### Results for crystals that contain oxygen: band gaps

Calculations with rSCAN in GPAW 26.7.0 yield the band gaps of the 18 crystals that contain oxygen in the table. The calculations start from structures relaxed earlier with PBEsol. The column of mean atomic mass is derived from the formula rather than calculated.

```
crystal              band gap (eV)  mean atomic mass (u)
SrHfAl2O6 (P4/mmm)             2.6                    42
InCuSi2O6 (C2/c)               1.6                    33
CuAgO (Cmcm)                   1.0                    62
CuAuO (Cmme)                   0.5                    92
Cu2O (Pn-3m)                   0.8                    48
TiFe2BiO6 (R3)                 0.0                    46
GeO2 (P3_221)                  4.1                    35
Li2BeSiO4 (Pc)                 6.8                    14
TiO2 (P3_121)                  3.9                    27
TiSiCO6 (P2)                   4.2                    20
Hg2O (Pn-3m)                   0.0                   139
LiNbO3 (C2/m)                  4.0                    30
Li2O (antifluorite)            5.7                    10
AlCuSi2O6 (C2/c)               2.9                    24
Cs2CdSeSO6 (R3m)               3.9                    53
CO2 (P4_12_12)                 7.4                    15
AlGa3O6 (Cm)                   3.4                    33
Fe2BiSbO6 (R3)                 0.0                    54
```

Cs2CdSeSO6 and Fe2BiSbO6 have nearly the same mean atomic mass, 53 u and 54 u, but clearly different values of band gap, 3.9 eV and 0.0 eV. As a tendency, crystals whose mean atomic mass is higher have a smaller band gap. A counterexample is GeO2, whose mean atomic mass of 35 u is higher than the 24 u of AlCuSi2O6, while its band gap, 4.1 eV, is larger than the 2.9 eV found for AlCuSi2O6. For the 3 crystals that contain lithium, the band gap averages 5.5 eV. The remaining crystals average 2.4 eV.